## Crystals that contain tin and their calculated effective electron mass and electronic permittivity

For 10 crystals that contain tin, the effective electron mass and electronic permittivity were calculated with LDA, using VASP 6.6.1, and the results are collected in the table.

```
crystal        structure  electron mass (mₑ)  electronic relative permittivity
HfPtSn      half-Heusler                 0.8                            15.790
K2SnBiAsS6            P3                 0.6                             7.191
TiSnPb2O6           I4/m                 0.3                             7.108
TiSnPb2O6           P4mm                 0.5                             6.767
K2SnAs2S6            P-3                 0.5                             6.560
Zr2SnPbO6           Pmm2                 0.4                             6.417
Mg2SiSnN4            I-4                 0.3                             5.095
Zr2GeSnO8           Immm                 0.4                             4.769
SnO2              P3_221                 0.2                             4.448
SnO2               Fd-3m                 0.3                             2.647
```

In the electronic permittivity column, the top value is found for HfPtSn and the bottom value for SnO2 (Fd-3m), 15.790 and 2.647 respectively. As a rule, where the effective electron mass is larger, the electronic permittivity is higher too. Compare Zr2SnPbO6 with TiSnPb2O6 (I4/m): although Zr2SnPbO6 has the larger effective electron mass, 0.4 mₑ as opposed to 0.3 mₑ, its electronic permittivity (6.417) is lower than that of TiSnPb2O6 (I4/m) (7.108). Averaged over the 6 crystals that contain oxygen, the electronic permittivity is 5.359, and over the remaining ones it is 8.659.